## Computed density of states near the Fermi level and work function across films that contain ruthenium

Calculations with r2SCAN in the unnamed code gave the density of states near the Fermi level and work function of 18 films that contain ruthenium, which are listed here. Prior to these calculations, the structures were relaxed with PBE.

\begin{tabular}{lrrrr}
\hline
crystal & crystal structure & film & DOS within 0.2 eV of the Fermi level (states/eV per atom) & work function (eV) \\
\hline
NiRu3(110) & Cmc2\_1 & 9.0 Å & 1.391 & 4.782 \\
Fe5Ni7Ru2(001) & – & 9 Å, Ru at the surface & 0.898 & 4.327 \\
Zr3VRu3Si2(10-10) & P-62m & 11.5 Å & 0.777 & 3.440 \\
Ru4Si2GeSn(100) & – & 10 Å, Sn at the surface & 0.696 & 4.433 \\
Fe3Ni5Ru2(101) & – & 10 Å, Ru at the surface & 0.679 & 5.211 \\
Ru2SbP(100) & Pmn2\_1 & 9.4 Å & 0.661 & 4.805 \\
RuBiO3(11-20) & R3c & 8.7 Å & 0.652 & 4.697 \\
Al5NiPt2Ru2(110) & P4mm & 4.4 Å & 0.651 & 4.857 \\
VRuN(100) & I-4m2 & 10.1 Å & 0.648 & 4.185 \\
Ti3Ta3Cu2Ru4(10-10) & P-3m1 & 11.4 Å & 0.637 & 3.928 \\
TiNbAl2Ru4(10-10) & R-3m & 6.3 Å & 0.629 & 4.190 \\
Fe2NiRu(110) & P4/mmm & 6.3 Å & 0.620 & 4.813 \\
Zr3RuW2Si3(010) & Amm2 & 18.3 Å & 0.605 & 3.902 \\
CoNiRuGe6(11-20) & P3m1 & 8.1 Å & 0.575 & 4.695 \\
Ni2RuSi6(001) & Immm & 5.8 Å & 0.481 & 5.089 \\
SrRuO3(001) & Pnma & 11.2 Å & 0.247 & 4.302 \\
Na2CoRuO4(010) & C2/m & 7.6 Å & 0.192 & 3.319 \\
TiRuO4(010) & Cmmm & 6.7 Å & 0.062 & 5.803 \\
\hline
\end{tabular}

At 1.391 states/eV per atom, the density of states near the Fermi level of NiRu3(110) is the highest in the set. That of TiRuO4(010), 0.062 states/eV per atom, is the lowest. Sorting by the work function does not bring the density of states near the Fermi level into any recognizable order. The mean density of states near the Fermi level is 0.288 states/eV per atom among the 4 crystals that contain oxygen and 0.711 states/eV per atom among the others.